Formation energy and volume per atom for crystals of space group Cm

The following values are calculated, not measured: formation energy and volume per atom for 11 crystals of space group Cm, obtained with PBE in CP2K 2026.2. Unlike the other columns, the mean atomic mass is taken from the formula rather than from any calculation.

```
crystal      mean atomic mass (u)  formation energy (eV/atom)  volume per atom (Å³)
In5Ag4AuSn2                   120                       −0.01                 23.20
SiSn7                         107                        0.08                 34.77
Na2Pt4Se3S3                    97                       −0.60                 22.58
Ga4SbAs3                       78                       −0.30                 25.54
TaNbW2S7O                      73                       −0.86                 18.61
ZrTa2HgO8                      65                       −2.54                 13.62
Zr2HfTiN4                      58                       −1.82                 11.41
Si6GeSn2C3                     43                        0.38                 17.71
Al3GaIn2N6                     39                       −0.73                 12.54
CaZn3O4                        38                       −1.73                 13.68
Si5SnC2                        35                        0.34                 16.64
```

There is a general tendency for the volume per atom to be larger in crystals whose mean atomic mass is higher, with some departures. This does not hold for Zr2HfTiN4 and Si5SnC2. Although the mean atomic mass of Zr2HfTiN4 is higher (58 u compared with 35 u), its volume per atom is smaller (11.41 Å³ compared with 16.64 Å³).